# Lattice parameter a, shear modulus, maximum zone-centre phonon frequency without LO shift and bulk modulus of crystals of space group Pmn2_1 that contain palladium

The lattice parameter a, shear modulus, maximum zone-centre phonon frequency without LO shift and bulk modulus of 7 crystals of space group Pmn2_1 that contain palladium are listed in the table below. All values were calculated at the PET-MAD-S 1.6 level with UPET 0.3.1.

```
crystal	a (Å)	shear modulus (GPa)	max. phonon at Γ, no LO shift (cm⁻¹)	bulk modulus (GPa)
ZnAlPd4	4.097	56.0	301.4	151.24
PdPtGe2	3.676	53.7	236.4	130.48
Pd2SiSn	3.405	46.7	344.8	113.28
GaPd2Sb	3.749	37.4	199.9	106.52
Pd2GeSn	3.596	33.4	213.8	108.53
Ag2PdSn	4.761	27.8	165.2	102.01
CuAgPdSn	4.595	24.1	182.2	106.45
```

A higher maximum zone-centre phonon frequency without LO shift is generally accompanied by a smaller lattice parameter a, although the trend is not strict. A deviation is observed for ZnAlPd4 compared with Pd2GeSn. Its maximum zone-centre phonon frequency without LO shift is higher (301.4 cm⁻¹ against 213.8 cm⁻¹), but its lattice parameter a (4.097 Å) is larger than that of Pd2GeSn (3.596 Å). The smallest lattice parameter a is obtained for Pd2SiSn, with 3.405 Å, and the largest for Ag2PdSn, with 4.761 Å.